The calculations used PBE as implemented in CP2K 2026.2. They were carried out for 9 crystals that contain zinc. The table gives the resulting formation energy and band gap.

<table>
<tr><th>crystal</th><th>structure</th><th>formation energy (eV/atom)</th><th>band gap (eV)</th></tr>
<tr><td>MgZn2Sn3O6</td><td>P3m1</td><td>−1.252</td><td>0.71</td></tr>
<tr><td>Zn4Te2SeS</td><td>P2/m</td><td>−0.292</td><td>0.00</td></tr>
<tr><td>Hf2ZnHgO6</td><td>R-3</td><td>−2.427</td><td>1.84</td></tr>
<tr><td>Zn7Cu3</td><td>C2</td><td>−0.064</td><td>0.00</td></tr>
<tr><td>Zn3AlGa4</td><td>Imm2</td><td>0.050</td><td>0.00</td></tr>
<tr><td>Zr2TiZn</td><td>R-3m</td><td>−0.040</td><td>0.00</td></tr>
<tr><td>Zn3PbS4</td><td>R3m</td><td>−0.643</td><td>0.78</td></tr>
<tr><td>Zn2Cd4PdPt</td><td>Pmm2</td><td>−0.188</td><td>0.00</td></tr>
<tr><td>MnZn2CdO4</td><td>P3m1</td><td>−1.288</td><td>0.00</td></tr>
</table>

Sorted by formation energy, the table starts with Hf2ZnHgO6 at −2.427 eV/atom. It ends with Zn3AlGa4 at 0.050 eV/atom. The table shows a tendency. A higher formation energy usually comes with a smaller band gap. Zn3PbS4 and MnZn2CdO4 go against this tendency. Zn3PbS4 has the higher formation energy, −0.643 eV/atom against −1.288 eV/atom. Yet its band gap is larger, 0.78 eV against 0.00 eV.